Computed effective electron mass, effective hole mass and band gap for a set of crystals of 5 elements

Listed in this table are 6 crystals of 5 elements, together with their effective electron mass, effective hole mass and band gap. All values were calculated with PBEsol using VASP 6.6.1.

```
crystal,structure,electron mass (mₑ),hole mass (mₑ),band gap (eV)
BaSrHfSnO6,P4/nmm,0.310,1.2,2.5
Cd2Bi2S4IBr,Cm,0.297,1.1,1.7
Mg3Zn2Cd5Se4S6,P1,0.146,0.7,1.2
Al2GaInBN5,R3m,0.275,0.6,1.1
Mg2Pb4TeSe4S,Amm2,0.175,0.2,0.5
Al8SbAs4PN2,Fmm2,0.116,0.3,0.4
```

The band gap generally increases with the effective electron mass. Where the effective electron mass is larger, the band gap is for the most part larger too. An exception is found in Al2GaInBN5 and Mg3Zn2Cd5Se4S6. The effective electron mass of Al2GaInBN5 is larger (0.275 mₑ against 0.146 mₑ), but its band gap, at 1.1 eV, is smaller than that of Mg3Zn2Cd5Se4S6, at 1.2 eV. At the upper end of the range in effective electron mass stands BaSrHfSnO6, with 0.310 mₑ. At the lower end stands Al8SbAs4PN2, with 0.116 mₑ.

Band gaps calculated with PBEsol are usually smaller than the measured values.